**Calculated density, mean nearest-neighbour distance and formation energy, crystals of space group P4/mmm**

For 9 crystals of space group P4/mmm I ran MACE-MPA-0 calculations in MACE. The table gives the resulting density, mean nearest-neighbour distance and formation energy. The mean atomic mass is not a calculated result. It follows from the formula.

```
crystal	density (g/cm³)	mean atomic mass (u)	mean nearest-neighbour distance (Å)	formation energy (eV/atom)
LaTi2AgO6	6.04	43.9	2.108	-2.87
EuNb2O6	5.61	48.2	2.074	-2.93
ZrNbC2	7.07	52.0	2.301	-0.72
NiWSi2	9.72	74.7	2.555	-0.18
Ti4NiRh5	8.70	76.5	2.619	-0.66
TaAl2Rh	9.23	84.5	2.755	-0.46
Rb2NaSbI6	3.79	107.7	3.207	-1.10
InAu2N	9.51	130.7	2.223	0.68
MnCoPt6	17.80	160.5	2.756	-0.21
```

Where the density is higher, the formation energy is mostly higher as well. MnCoPt6 and InAu2N go against this. MnCoPt6 has the higher density (17.80 g/cm³ against 9.51 g/cm³), yet its formation energy is lower: −0.21 eV/atom against 0.68 eV/atom. Of all entries, InAu2N has the highest formation energy (0.68 eV/atom) and EuNb2O6 the lowest (−2.93 eV/atom).